# Longitudinal speed of sound and Poisson's ratio for a set of crystals of space group Imm2 that contain nitrogen: calculated values

For 12 crystals of space group Imm2 that contain nitrogen, the longitudinal speed of sound and Poisson's ratio were calculated with PET-OMat-S using UPET 0.3.1. The results are collected in the following table.

| crystal | longitudinal speed of sound (km/s) | Poisson's ratio |
|---|---|---|
| HfTi2CN2 | 7.6 | 0.23 |
| Hf2VCN2 | 6.3 | 0.25 |
| Ta2W2CN3 | 6.4 | 0.25 |
| YScInN3 | 6.8 | 0.26 |
| Ga2InN3 | 6.4 | 0.26 |
| HfWN2 | 6.0 | 0.26 |
| HfCrN2 | 6.3 | 0.27 |
| HfMoN2 | 6.6 | 0.27 |
| In5AsP3N | 4.6 | 0.28 |
| Al2InAs2N | 5.4 | 0.30 |
| Sc2AlN3 | 8.3 | 0.33 |
| GaFe2N3 | 6.7 | 0.34 |

In this table, the longitudinal speed of sound shows no clear dependence on the Poisson's ratio. At the two ends of the range in Poisson's ratio are HfTi2CN2, with 0.23, and GaFe2N3, with 0.34. For the 3 crystals that contain carbon, the Poisson's ratio averages 0.24. The corresponding figure for the other crystals is 0.29.